The following table lists 13 elemental crystals together with their Fermi velocity, volume per atom, density of states near the Fermi level and density, values that were obtained from revTPSS calculations carried out in VASP 6.6.1.

```
crystal  structure  mean Fermi velocity (×10⁵ m/s)  volume per atom (Å³)  DOS within 0.2 eV of the Fermi level (states/eV per atom)  density (g/cm³)
Sn        I4_1/amd                           13.20                26.569                                                       0.46             7.42
Cd             hcp                           13.37                20.970                                                       0.24             8.90
V              hcp                            3.22                13.443                                                       1.71             6.29
Na             bcc                           10.58                35.957                                                       0.46             1.06
Ti             bcc                            3.10                16.562                                                       2.16             4.80
Ca        P6_3/mmc                            3.12                41.934                                                       1.29             1.59
Fe             bcc                            4.16                10.950                                                       0.91             8.47
Zr             bcc                            4.14                22.258                                                       1.75             6.81
Sr        P6_3/mmc                            2.63                54.467                                                       1.35             2.67
Ti          P6/mmm                            2.24                16.698                                                       0.89             4.76
Ge        I4_1/amd                           13.99                17.681                                                       0.37             6.82
Zr          P6/mmm                            3.32                22.584                                                       0.98             6.71
Sb        I4_1/amd                           13.77                28.247                                                       0.53             7.16
```

As a rough tendency, rather than a strict rule, the Fermi velocity is lower for those crystals whose density of states near the Fermi level is higher. An exception can be seen in Zr (bcc) compared with Ti (P6/mmm), since Zr (bcc) has a higher density of states near the Fermi level (1.75 states/eV per atom as opposed to 0.89 states/eV per atom) but a higher Fermi velocity (4.14 ×10⁵ m/s as opposed to 2.24 ×10⁵ m/s).